This covers 8 crystals of space group Immm that contain silicon. For each one the table gives density, mean nearest-neighbour distance, formation energy and density of states near the Fermi level, calculated with LDA in VASP.

| crystal | density (g/cm³) | mean nearest-neighbour distance (Å) | formation energy (eV/atom) | DOS within 0.2 eV of the Fermi level (states/eV per atom) |
|---|---|---|---|---|
| NiIr2Si6 | 7.86 | 2.36 | -0.5408 | 0.3 |
| CoNi2Si6 | 5.08 | 2.29 | -0.5495 | 0.1 |
| HfSi2 | 8.41 | 2.66 | -0.4251 | 0.6 |
| Co2NiSi6 | 5.14 | 2.29 | -0.5994 | 0.2 |
| NiRu2Si6 | 5.74 | 2.32 | -0.4350 | 0.4 |
| Nb2PtSi2 | 9.69 | 2.47 | -0.7677 | 0.4 |
| Nb2NiSi2 | 7.22 | 2.40 | -0.7786 | 0.3 |
| NiPd2Si6 | 5.52 | 2.37 | -0.3405 | 0.3 |

For NiPd2Si6 the mean nearest-neighbour distance is 2.37 Å, for NiIr2Si6 it is 2.36 Å, so nearly the same. The density is 5.52 g/cm³ for NiPd2Si6 but 7.86 g/cm³ for NiIr2Si6. Crystals with a larger mean nearest-neighbour distance mostly have a higher density as well. It's a tendency, not a rule. Nb2PtSi2 and HfSi2 are a counterexample. With 2.66 Å against 2.47 Å, HfSi2 has the larger mean nearest-neighbour distance. But its density is lower: 8.41 g/cm³, against 9.69 g/cm³ for Nb2PtSi2.

LDA usually gives volumes slightly smaller than measured. So the densities come out slightly too high.